The table lists degree of spin polarisation near the Fermi level and maximum atomic spin moment for 14 crystals that contain ruthenium, calculated with PBE in VASP.

\begin{tabular}{lrr}
\hline
crystal & degree of spin polarisation (\%) & max. spin moment of an atom (μB) \\
\hline
La2CuRuSb4 (P-4m2) & 1.37 & 0.2 \\
TiAlRu (I4mm) & 1.17 & 0.5 \\
Ru4SiPb (P-6m2) & 30.23 & 0.6 \\
Y2AlRuO6 (Fm-3m) & 45.02 & 0.7 \\
Sc2AlRuO6 (R3) & 98.01 & 0.7 \\
CaRu2SnO6 (R32) & 38.15 & 0.9 \\
SrRu2PbO6 (Fm-3m) & 6.07 & 1.2 \\
HfRuSn2O6 (Fm-3m) & 90.80 & 1.4 \\
Co2NiRu3 (P4/mmm) & 31.98 & 1.4 \\
Co5Ru3 (P-6m2) & 45.32 & 1.7 \\
CoRu7 (Cmmm) & 0.26 & 1.8 \\
MnCoNiRu (Pmmm) & 36.46 & 2.4 \\
Fe3RuN (C2) & 29.89 & 2.5 \\
KGdRu2S6 (P4/mmm) & 3.19 & 6.7 \\
\hline
\end{tabular}

No clear link between degree of spin polarisation near the Fermi level and maximum atomic spin moment appears in these data.